Table of ionisation energy, band gap and electron affinity for films with (11-20) faces

The table covers 19 films with (11-20) faces. Each row gives the ionisation energy, band gap and electron affinity as calculated with rev-vdW-DF2 in CP2K 2026.2. All geometries come from an earlier relaxation with PBE.

| crystal | crystal structure | film | ionisation energy (eV) | band gap (eV) | electron affinity (eV) |
|---|---|---|---|---|---|
| TaSiC2(11-20) | R3m | 6.4 Å | 4.51 | 0.20 | 4.30 |
| Al2GaSbAs2(11-20) | P3m1 | 6.3 Å | 5.24 | 0.25 | 4.99 |
| Cd3TeS2(11-20) | P-3m1 | 8.0 Å | 5.16 | 0.29 | 4.87 |
| VAlC2(11-20) | P3m1 | 6.8 Å | 4.55 | 0.35 | 4.20 |
| Ga4InAs2P3(11-20) | R3m | 6.0 Å | 5.26 | 0.50 | 4.76 |
| In5As3P2(11-20) | R3m | 6.5 Å | 5.18 | 0.58 | 4.60 |
| InAuTeSe(11-20) | R3m | 9.1 Å | 5.30 | 0.64 | 4.66 |
| InBP2(11-20) | R3m | 7.4 Å | 5.19 | 0.64 | 4.55 |
| Ge5Sn(11-20) | P3m1 | 8.4 Å, H-capped | 4.66 | 0.68 | 3.98 |
| HfSiC2(11-20) | R3m | 9.9 Å | 3.90 | 0.76 | 3.14 |
| AlInAsP(11-20) | P3m1 | 6.2 Å | 5.45 | 0.82 | 4.64 |
| CaGa2As2(11-20) | R-3m | 4.0 Å | 4.23 | 0.98 | 3.26 |
| Zn4CdSe5(11-20) | R3m | 8.2 Å | 5.86 | 1.58 | 4.27 |
| SiGe(11-20) | wurtzite | 7.9 Å, H-capped | 4.96 | 1.79 | 3.17 |
| AlBN2(11-20) | R3m | 7.2 Å | 5.03 | 1.87 | 3.16 |
| AlBPN(11-20) | P3m1 | 6.3 Å | 5.56 | 1.95 | 3.61 |
| Zn3Cd2S5(11-20) | R3m | 6.0 Å | 6.26 | 2.06 | 4.20 |
| ZnHgS2(11-20) | P3m1 | 4.0 Å | 6.25 | 2.11 | 4.14 |
| SiGe2Sn(11-20) | P3m1 | 4.2 Å, H-capped | 5.54 | 2.41 | 3.13 |

There is a tendency for the band gap to be smaller where the electron affinity is larger. An exception to this is Zn3Cd2S5(11-20) compared with HfSiC2(11-20). Its electron affinity is larger (4.20 eV against 3.14 eV), and still its band gap (2.06 eV) is larger than that of HfSiC2(11-20) (0.76 eV).

Of these crystals, 4 contain silicon. Their mean electron affinity is 3.44 eV, while the others have a mean of 4.26 eV. The extremes of the electron affinity are Al2GaSbAs2(11-20) at 4.99 eV and SiGe2Sn(11-20) at 3.13 eV. VAlC2(11-20) and ZnHgS2(11-20) have nearly the same electron affinity (4.20 eV and 4.14 eV), but clearly different band gaps: 0.35 eV and 2.11 eV.